Computed effective electron mass, electron affinity and band gap for a set of single layers that contain oxygen

The table below lists the effective electron mass, electron affinity and band gap of 8 single layers that contain oxygen, as calculated with PBEsol in GPAW 26.7.0. The geometries were taken from an earlier relaxation with PBE.

```
crystal    electron mass (mₑ)  electron affinity (eV)  band gap (eV)
HfO2                    1.451                     3.4          4.735
PbO                     0.461                     2.1          2.481
Pb4SO3                  0.403                     2.7          1.502
Pb2SO                   0.703                     2.9          1.338
CuAuO4F2                3.603                     5.5          1.147
Pb4S3O                  1.274                     3.0          0.954
CuAuCl2O4               1.578                     5.6          0.940
CuAuBr2O4               1.522                     5.5          0.829
```

In general, the electron affinity is larger where the effective electron mass is larger. A counterexample is PbO, whose effective electron mass (0.461 mₑ) is larger than that of Pb4SO3 (0.403 mₑ) but whose electron affinity (2.1 eV) is smaller than the value for Pb4SO3 (2.7 eV). A mean electron affinity of 5.5 eV is obtained for the 3 crystals that contain gold, compared with 2.8 eV for the others.